Below you will find 9 films that contain sulfur, each with its ionisation energy, electron affinity and band gap. These numbers were calculated, not measured: the method is HSE06, and the program is Quantum ESPRESSO. Keep in mind that the structures were first relaxed with r2SCAN, and only then were the values calculated with another method.

```
crystal         crystal structure    film  ionisation energy (eV)  electron affinity (eV)  band gap (eV)
HgS(10-10)               wurtzite  14.4 Å                   6.083                    5.14            0.9
Zr2HfS6(10-10)              P-3m1   8.1 Å                   7.113                    5.08            2.0
MgNb2S4(001)                 Pnnm   8.4 Å                   4.597                    4.04            0.6
ZrS2(100)                  Pca2_1   6.4 Å                   4.922                    2.85            2.1
Ba2S3(110)                 I4_1md   4.2 Å                   4.837                    2.07            2.8
LaCuSO(100)                P4/nmm   7.9 Å                   4.593                    1.84            2.8
NaHS(100)                  P2_1/m  11.3 Å                   5.657                    1.65            4.0
SrS(001)                rock salt   9.0 Å                   5.124                    1.52            3.6
CaSO4(001)                   Cmcm  14.0 Å                   8.358                    1.13            7.2
```

As a general tendency, the electron affinity is smaller where the band gap is larger. The trend is not followed by HgS(10-10) and MgNb2S4(001). The band gap of HgS(10-10) is larger (0.9 eV, against 0.6 eV for MgNb2S4(001)), while the electron affinity of HgS(10-10), at 5.14 eV, is larger than the 4.04 eV of MgNb2S4(001). The band gap runs from 0.6 eV for MgNb2S4(001) up to 7.2 eV for CaSO4(001).